**Computed band gaps for a set of crystals of space group R-3**

For 10 crystals of space group R-3, the band gaps were determined by calculation. The method was MS2 and the code was GPAW. The geometries used here were obtained from earlier relaxations with PBE. The mean atomic mass listed in the table is obtained from the composition alone and not from the calculations.

```
crystal    band gap (eV)  mean atomic mass (u)
W6Mo                 0.0                 171.3
Mo6PbS8              0.0                  69.3
ScAlBr6              2.5                  68.9
AgMo6S8              0.0                  62.7
TaAg2SbO6            1.7                  61.4
GaInO3               1.6                  46.5
ScAlCl6              3.5                  35.6
LiNbO3               4.2                  29.6
AlGaF6               6.1                  26.3
Al2O3                6.1                  20.4
```

In broad terms, the band gap tends to be smaller where the mean atomic mass is higher. One exception is ScAlBr6 relative to GaInO3. The mean atomic mass is 68.9 u for ScAlBr6 and 46.5 u for GaInO3, but the band gap of ScAlBr6, 2.5 eV, is larger than the 1.6 eV of GaInO3. The mean band gap is 0.0 eV for the 3 crystals that contain molybdenum and 3.7 eV for all others. Comparing Mo6PbS8 with ScAlBr6, the mean atomic mass is almost unchanged (69.3 u and 68.9 u), yet the band gap separates them clearly, with 0.0 eV and 2.5 eV.